The densities of states near the Fermi level of crystals of four elements

The entries of the following table give the densities of states near the Fermi level of 7 crystals of four elements, as computed with PW91 in Quantum ESPRESSO. The geometries were taken from an earlier relaxation with PBE. Of the quantities in the table, the mean atomic mass is the one that follows from the formula rather than from a calculation.

| crystal | DOS within 0.2 eV of the Fermi level (states/eV per atom) | mean atomic mass (u) |
|---|---|---|
| Zr2Hf2NbN5 (I4/mmm) | 0.31 | 70.24 |
| Nb2Mo2CN3 (P3m1) | 0.34 | 53.97 |
| SrLuAl4Ge4 (P2/m) | 0.21 | 66.10 |
| Ta2W2C3N (Fmm2) | 0.38 | 97.45 |
| Ti2V2WC5 (R3m) | 0.34 | 44.15 |
| LaRe2SiC (Cmcm) | 0.50 | 110.29 |
| Hf3MoC2N2 (P4mm) | 0.41 | 85.43 |

Among all entries, the highest density of states near the Fermi level is found for LaRe2SiC and the lowest density of states near the Fermi level for SrLuAl4Ge4, with values of 0.50 states/eV per atom and 0.21 states/eV per atom respectively. The density of states near the Fermi level and the mean atomic mass broadly rise together. Where the density of states near the Fermi level is higher, the mean atomic mass is usually higher too. Comparing Ti2V2WC5 with SrLuAl4Ge4 shows a departure from the tendency: Ti2V2WC5 has the higher density of states near the Fermi level (0.34 states/eV per atom versus 0.21 states/eV per atom) but the lower mean atomic mass (44.15 u versus 66.10 u).